**Calculated gap between filled and empty levels and maximum atomic spin moment for point defects in crystals that contain nitrogen**

This entry collects gap between filled and empty levels and maximum atomic spin moment of 6 point defects in crystals that contain nitrogen, each obtained with PBE+D3(BJ) in CP2K. The crystal structures were relaxed beforehand with LDA.

```
crystal  crystal structure                                     defect  gap between filled and empty levels (eV)  max. spin moment of an atom (μB)
InB2N3                   –         N vacancy, sheet, cell of 23 atoms                                      0.77                               0.7
Ge2SiN4                 Pm                  C-doped, cell of 28 atoms                                      0.63                               0.8
Si2GeN4             P2_1/m                  S-doped, cell of 28 atoms                                      0.49                               0.7
Ge4SN4O                 Cm  N vacancy (site 2 of 2), cell of 29 atoms                                      0.34                               0.3
AlN               wurtzite                  C-doped, cell of 36 atoms                                      0.30                               0.6
Si3N4                I-43d                 Ga-doped, cell of 28 atoms                                      0.00                               0.1
```

Among these crystals, the largest maximum atomic spin moment belongs to C-doped Ge2SiN4 and the smallest maximum atomic spin moment to Ga-doped Si3N4. The gap between filled and empty levels tends to follow the maximum atomic spin moment: a larger maximum atomic spin moment usually comes with a larger gap between filled and empty levels. Compare C-doped Ge2SiN4 with the N vacancy in InB2N3: the maximum atomic spin moment is 0.8 μB against 0.7 μB, while the gap between filled and empty levels is 0.63 eV against 0.77 eV, so the gap between filled and empty levels of C-doped Ge2SiN4 is smaller despite its larger maximum atomic spin moment.